The table lists the density and density of states near the Fermi level of 18 crystals of three elements, calculated with PBE in SIESTA.

```
crystal                density (g/cm³)  DOS within 0.2 eV of the Fermi level (states/eV per atom)
SiGe3Sn4 (P3m1)                  4.996                                                       0.03
CoPt2Si6 (Immm)                  7.480                                                       0.18
ScAgC2 (P4/nmm)                  5.616                                                       0.21
AlMoC2 (P-6m2)                   5.201                                                       0.24
InCu2Ag (F-43m)                  9.104                                                       0.27
AuSiAs (half-Heusler)            8.031                                                       0.33
Na6ZnGa2 (C2/m)                  2.342                                                       0.40
HfTaNi6 (P-6m2)                 11.732                                                       0.49
NbCrN2 (P4/mmm)                  7.112                                                       0.49
Hf2GeSn (R3m)                   10.100                                                       0.57
CoCu4Ag (Pm)                     9.108                                                       0.65
WMoN (I4_1md)                   13.306                                                       0.66
Hf3CN (R-3)                     12.891                                                       0.66
Nb2SeS (P-6m2)                   7.233                                                       0.77
ZnNi3C (Pm-3m)                   7.840                                                       0.86
Cu2PtRh (P3m1)                  12.890                                                       1.00
PtRhRu2 (P4mm)                  14.446                                                       1.16
Ti2CoPt (P4/mmm)                 9.983                                                       1.35
```

With 1.35 states/eV per atom, Ti2CoPt shows the highest density of states near the Fermi level of the crystals listed, whereas SiGe3Sn4 shows the lowest density of states near the Fermi level, 0.03 states/eV per atom. Crystals with a higher density tend to have a higher density of states near the Fermi level.

HfTaNi6 and ZnNi3C run counter to this trend. The density is 11.732 g/cm³ for HfTaNi6 and 7.840 g/cm³ for ZnNi3C, whereas the density of states near the Fermi level is 0.49 states/eV per atom and 0.86 states/eV per atom, so that the density of states near the Fermi level of HfTaNi6 is lower despite its higher density. For the 3 crystals that contain silicon, the density of states near the Fermi level averages 0.18 states/eV per atom. The other crystals average 0.65 states/eV per atom.